Calculated work function and density of states near the Fermi level for films with (11-20) faces

The following 14 films with (11-20) faces were calculated with PBE in SIESTA 5.4.2, and the table reports their work function and density of states near the Fermi level. All calculations start from structures relaxed with PBEsol.

\begin{tabular}{lrrrr}
\hline
crystal & crystal structure & film & work function (eV) & DOS within 0.2 eV of the Fermi level (states/eV per atom) \\
\hline
Sc4CdPb(11-20) & P-6m2 & 7.5 Å & 3.125 & 1.591 \\
CoRh(11-20) & R-3m & 6.5 Å & 4.106 & 1.392 \\
CoAg(11-20) & WC type & 8.0 Å & 3.960 & 1.029 \\
Zr2AlC(11-20) & P6\_3/mmc & 8.2 Å & 2.393 & 0.715 \\
CoPdO2(11-20) & R-3m & 7.0 Å & 4.481 & 0.552 \\
TaN(11-20) & – & 7 Å, Ta at the surface & 3.999 & 0.522 \\
TiMoN2(11-20) & P-6m2 & 8.5 Å & 3.640 & 0.511 \\
Y3Si2I(11-20) & P-3m1 & 8.3 Å & 3.071 & 0.490 \\
CdNiHg2Pb2(11-20) & R-3m & 7.0 Å & 3.598 & 0.474 \\
NbN(11-20) & WC type & 10.3 Å & 3.630 & 0.460 \\
CoCuSi4(11-20) & R-3m & 3.8 Å & 4.389 & 0.355 \\
Ti2S2O(11-20) & P-6m2 & 10.0 Å & 4.276 & 0.310 \\
HfTiCN(11-20) & R3m & 7.8 Å & 2.956 & 0.275 \\
Ge3C(11-20) & R3m & 7.2 Å & 4.169 & 0.240 \\
\hline
\end{tabular}

The density of states near the Fermi level and the work function appear to be unrelated for the crystals considered here. For the 4 entries that contain cobalt, the work function averages 4.234 eV. The corresponding mean for the other entries is 3.486 eV.